Calculated density, mean nearest-neighbour distance and formation energy of crystals of space group Pc

The table lists the density, mean nearest-neighbour distance and formation energy of 11 crystals of space group Pc. All values were calculated with PBEsol in the unnamed plane-wave code.

```
crystal        density (g/cm³)  mean nearest-neighbour distance (Å)  formation energy (eV/atom)
MgZnSi2N4                 4.01                               1.8203                      -1.091
GeSnO4                    4.19                               1.8212                      -1.495
Mg2SiGeN4                 3.80                               1.8588                      -0.968
ZrVO4                     5.43                               1.8981                      -2.919
WMoO4                     8.70                               1.9705                      -2.033
Y3InO6                    5.90                               2.1945                      -3.084
AlBSbAs                   4.77                               2.2431                       0.195
Mn2Fe2CoNiPt2            12.05                               2.4887                       0.093
Zn2CdHgTe2Se2             6.33                               2.5350                      -0.411
PdPtI4                    7.14                               2.6023                      -0.400
La2ZnAg2Sn                7.82                               2.8047                      -0.429
```

In most cases, where the density is higher, the mean nearest-neighbour distance is larger. The trend fails for WMoO4 against Zn2CdHgTe2Se2. Density: 8.70 g/cm³ and 6.33 g/cm³. Mean nearest-neighbour distance: 1.9705 Å and 2.5350 Å. The mean nearest-neighbour distance of WMoO4 is smaller despite the higher density. Top of the range in mean nearest-neighbour distance: La2ZnAg2Sn, 2.8047 Å. Bottom: MgZnSi2N4, 1.8203 Å.